We calculate the formation energy and band gap of 6 crystals of space group Pbca with PBE in Quantum ESPRESSO, and the following table reports the results.

\begin{tabular}{lrr}
\hline
crystal & formation energy (eV/atom) & band gap (eV) \\
\hline
AuSn2 & -0.135 & 0.000 \\
ZnBi & 0.105 & 0.000 \\
CdSb & -0.043 & 0.000 \\
In2O3 & -1.490 & 0.877 \\
WO3 & -2.142 & 1.350 \\
TiO2 & -3.045 & 2.385 \\
\hline
\end{tabular}

The formation energy and the band gap largely run against each other: where the formation energy is higher, the band gap is usually smaller. For the 3 crystals that contain oxygen, the band gap averages 1.537 eV. The remaining crystals average 0.000 eV.